Here are 13 crystals that contain cadmium with their formation energy, effective electron mass, band gap and volume per atom. Every value was computed with PBEsol, and the runs were done in SIESTA 5.4.2.

| crystal | structure | formation energy (eV/atom) | electron mass (mₑ) | band gap (eV) | volume per atom (Å³) |
|---|---|---|---|---|---|
| In2CdSe2S2 | C2 | -0.619 | 0.129 | 1.055 | 26.398 |
| TiCdAs2 | R3m | -0.115 | 1.274 | 0.323 | 25.118 |
| Zn2CdWO6 | Imm2 | -1.509 | 0.420 | 1.394 | 14.959 |
| Li4CdP2 | R-3m | -0.491 | 0.437 | 0.609 | 19.049 |
| Mg3Zn2CdO6 | Cm | -2.041 | 0.240 | 1.387 | 12.649 |
| Zn2CdHg2S5 | Imm2 | -0.572 | 0.091 | 0.712 | 22.865 |
| Mg2ZnCd2Te5 | R3m | -0.468 | 0.108 | 1.217 | 32.393 |
| CaZnCd2O4 | Amm2 | -1.640 | 0.157 | 0.646 | 15.300 |
| MgZn3Cd2O6 | P31m | -1.567 | 0.137 | 0.704 | 13.233 |
| MgCd3Se2S2 | Cmm2 | -0.783 | 0.127 | 1.282 | 26.342 |
| Li6CdBr8 | Fm-3m | -1.610 | 0.346 | 3.308 | 21.962 |
| Mg6Cd2Se3S5 | P3m1 | -1.178 | 0.205 | 1.458 | 24.831 |
| Ca2MgCdI2N2 | Cmm2 | -0.899 | 0.266 | 0.607 | 25.644 |

The volume per atom spans from 12.649 Å³ for Mg3Zn2CdO6 up to 32.393 Å³ for Mg2ZnCd2Te5. There is a general tendency for a higher formation energy to come with a larger volume per atom, with some exceptions. Compare Ca2MgCdI2N2 with Li4CdP2: the volume per atom is larger for Ca2MgCdI2N2 (25.644 Å³ against 19.049 Å³), while the formation energy is lower (-0.899 eV/atom against -0.491 eV/atom). Keep in mind that these calculations say nothing about whether every crystal here can be made. Some are known only on paper.